# Computed change in volume per atom and distance to the site's neighbours for point defects in crystals that contain niobium

All values in the table were calculated with PET-MAD-S 1.6 in UPET and give the change in volume per atom and distance to the site's neighbours of 9 point defects in crystals that contain niobium.

```
crystal,crystal structure,defect,change in volume (%),mean distance to neighbours (Å)
Zr3NbN4,Cmmm,"S-doped, cell of 32 atoms",2.859,2.4879
TiTa2NbC4,R3m,"Zr-doped, cell of 32 atoms",1.615,2.2761
Ta2NbN3,Cm,11.1% C,0.889,2.2242
Ti3NbC2,Imm2,8.33% Ta,0.313,2.1237
Hf2TiNb3N6,P3m1,4.17% O,0.104,2.2694
NbRu3,Cu3Au type,"Ta-doped, cell of 32 atoms",0.010,2.7434
TaNbP2,Imm2,11.1% Ti,-0.197,2.5188
NbB2,P6/mmm,"W-doped, cell of 54 atoms",-0.439,2.4377
Ta2NbSiC2,I4mm,"Mo-doped, cell of 30 atoms",-0.595,2.1894
```

In the table, the largest distance to the site's neighbours belongs to Ta-doped NbRu3 (2.7434 Å) and the smallest distance to the site's neighbours to Ti3NbC2 with 8.33% Ta (2.1237 Å). The change in volume per atom and the distance to the site's neighbours show no clear relation in this table. The 3 crystals that contain carbon have a mean distance to the site's neighbours of 2.1964 Å, the others one of 2.4469 Å.